### A computational survey of maximum atomic spin moment and gap between filled and empty levels in point defects in crystals that contain barium

For 8 point defects in crystals that contain barium, the maximum atomic spin moment and gap between filled and empty levels given below were computed with GPAW at the PBE level. The crystal structures were relaxed beforehand with PBEsol.

| crystal | crystal structure | defect | max. spin moment of an atom (μB) | gap between filled and empty levels (eV) |
|---|---|---|---|---|
| BaTiO3 | R3m | 16.7% N | 0.3 | 0.00 |
| BaSrTi2O6 | Amm2 | 16.7% N | 0.3 | 0.00 |
| Ba2HfTiO6 | Fm-3m | Ba vacancy, cell of 39 atoms | 0.0 | 0.00 |
| BaTi2PbO6 | Pmm2 | 8.33% N | 0.3 | 0.08 |
| BaSrMgTeO6 | F-43m | 8.33% N | 0.3 | 0.10 |
| BaFe2S4 | P6_322 | Ni-doped, cell of 28 atoms | 2.7 | 0.25 |
| BaSi6N8 | Imm2 | 12.5% C | 0.2 | 0.35 |
| BaB2S4 | Cc | B vacancy (3-fold site), cell of 27 atoms | 0.3 | 0.41 |

For the crystals listed, the gap between filled and empty levels shows no evident dependence on the maximum atomic spin moment. The mean gap between filled and empty levels is 0.04 eV for the 5 crystals that contain oxygen and 0.34 eV for all others.